# Results for crystals that contain carbon: formation energy, mean nearest-neighbour distance and density

The table below holds the formation energy, mean nearest-neighbour distance and density of 8 crystals that contain carbon, obtained from PBEsol calculations performed in VASP 6.6.1. Mean atomic masses follow from the composition and are not outputs of the calculations.

| crystal | structure | mean atomic mass (u) | formation energy (eV/atom) | mean nearest-neighbour distance (Å) | density (g/cm³) |
|---|---|---|---|---|---|
| Si7C5 | P3m1 | 21.39 | 0.10 | 1.853 | 3.04 |
| Si6PbC7 | R3m | 32.84 | 0.11 | 1.899 | 4.82 |
| SiGe4C | Cm | 55.10 | 0.36 | 2.162 | 4.89 |
| ZnGeCS | Pmm2 | 45.52 | 0.12 | 2.061 | 4.91 |
| Ge3C2 | Imm2 | 48.38 | 0.48 | 2.030 | 5.93 |
| V2WC3 | P-62c | 53.63 | -0.17 | 2.123 | 9.39 |
| TaNbC | P-3m1 | 95.29 | -0.61 | 2.180 | 11.54 |
| HfTaC2 | C2/m | 95.87 | -0.88 | 2.237 | 13.81 |

Among these crystals, the density of HfTaC2 is highest, at 13.81 g/cm³. That of Si7C5 is lowest, at 3.04 g/cm³. A higher density mostly goes with a higher mean atomic mass. Ge3C2 departs from this trend: its density of 5.93 g/cm³ exceeds the 4.89 g/cm³ of SiGe4C, yet its mean atomic mass of 48.38 u is lower than the 55.10 u of SiGe4C. The lower density of SiGe4C relative to Ge3C2 arises from its larger volume per atom, 18.723 Å³ compared with 13.550 Å³. This outweighs its higher mean atomic mass. The mean density is 4.25 g/cm³ among the 3 crystals that contain silicon and 9.12 g/cm³ among the others.